# Calculated formation energy and net spin moment per atom for crystals that contain silicon

For 13 crystals that contain silicon, the formation energy and net spin moment per atom were calculated at the PBE+U level using VASP. The results are collected in the following table. Whether every crystal in the list can be made is not decided by such calculations. Some of them are purely hypothetical.

```
crystal        structure  formation energy (eV/atom)  net moment per atom (μB)
Na2VSiO5          P4/nmm                       −2.66                      0.11
SrNi3Si4O12           C2                       −2.67                      0.30
Eu6Pd6Si17         I-42m                       −0.21                      0.48
NiAgSiO4      P2_12_12_1                       −1.76                      0.00
CoNiSiO4          P2_1/c                       −2.14                      0.00
Na2Mn5Si4O14          P1                       −2.65                      0.20
GdAgSi2             C2/m                       −0.33                      0.01
LiVSiO4             Cmcm                       −2.85                      0.00
Li2FeSiO4         Pmn2_1                       −2.58                      0.50
Tl2Co2Si2O7         Ama2                       −2.12                      0.00
RbGdSiSe4     P2_12_12_1                       −1.51                      1.00
Ca2Co2SiO7       P-42_1m                       −2.53                      0.00
EuMnSi2O6           C2/c                       −3.09                      0.00
```

Li2FeSiO4 and Ca2Co2SiO7 have nearly the same formation energy, −2.58 eV/atom and −2.53 eV/atom, but clearly different net spin moments per atom: 0.50 μB and 0.00 μB. Within this set, the net spin moment per atom does not follow the formation energy in any clear way. The mean net spin moment per atom is 0.11 μB over the 10 crystals that contain oxygen and 0.50 μB over the rest.